Table of density of states near the Fermi level and maximum atomic spin moment for crystals of three elements

Below are the density of states near the Fermi level and maximum atomic spin moment for 8 crystals of three elements. I computed every value with TPSS in Quantum ESPRESSO. Before these runs, the structures were relaxed with PBE.

```
crystal            DOS within 0.2 eV of the Fermi level (states/eV per atom)  max. spin moment of an atom (μB)
FeIrP (Amm2)                                                             0.3                             2.401
FeCoP (Amm2)                                                             0.4                             2.081
Fe3CoB4 (Pm)                                                             0.6                             1.492
MnCd2Rh (Heusler)                                                        0.6                             4.039
CoNi3B2 (Fmm2)                                                           0.7                             0.960
FeNiPt2 (P4/mmm)                                                         0.7                             3.365
CoPd3B2 (Fmm2)                                                           0.7                             0.005
MnCo2Ni (Pmma)                                                           1.1                             3.073
```

The density of states near the Fermi level of MnCo2Ni, 1.1 states/eV per atom, is the highest density of states near the Fermi level here, while that of FeIrP, 0.3 states/eV per atom, is the lowest density of states near the Fermi level. I find no clear relation between the maximum atomic spin moment and the density of states near the Fermi level in this table. Averaged over the 3 crystals that contain nickel, the density of states near the Fermi level is 0.8 states/eV per atom. For the rest it is 0.5 states/eV per atom.